# Films that contain oxygen compared by ionisation energy, electron affinity and minimum direct gap

This table covers 9 films that contain oxygen. Their ionisation energy, electron affinity and minimum direct gap were calculated in SIESTA 5.4.2 at the LDA level. All crystal structures used here come from an earlier relaxation with PBEsol.

```
crystal           crystal structure    film  ionisation energy (eV)  electron affinity (eV)  minimum direct gap (eV)
Al4SiO8(001)                   C2/m   7.4 Å                    6.95                   4.641                    2.313
TiZnO3(0001)                    R-3  13.8 Å                    6.63                   3.505                    3.180
MgSiO3(100)                    C2/m   5.2 Å                    6.61                   3.854                    2.791
TaNbAg2O6(11-20)                R-3   8.2 Å                    6.29                   4.642                    1.647
Sr2ScVO6(100)                  I4/m  11.1 Å                    6.11                   4.441                    1.673
ScZnGaO4(11-20)                 R3m   4.9 Å                    5.94                   3.361                    2.592
HfO2(010)                    P2_1/c   7.7 Å                    3.87                   1.620                    2.254
RbAuO(110)                   I4/mmm   7.0 Å                    3.40                   1.722                    1.722
BaSrCuO3(010)                  Imm2   8.1 Å                    3.26                   2.659                    0.610
```

Of all entries, TaNbAg2O6(11-20) has the largest electron affinity, at 4.642 eV, and HfO2(010) the smallest, at 1.620 eV. On the whole, entries whose electron affinity is larger also show a higher ionisation energy. Compare TaNbAg2O6(11-20) and TiZnO3(0001): TaNbAg2O6(11-20) has the larger electron affinity, 4.642 eV against 3.505 eV, yet its ionisation energy of 6.29 eV is lower than the 6.63 eV found for TiZnO3(0001). Another exception is BaSrCuO3(010). Compared with HfO2(010), it has a larger electron affinity, 2.659 eV against 1.620 eV, yet an ionisation energy that is lower, 3.26 eV against 3.87 eV.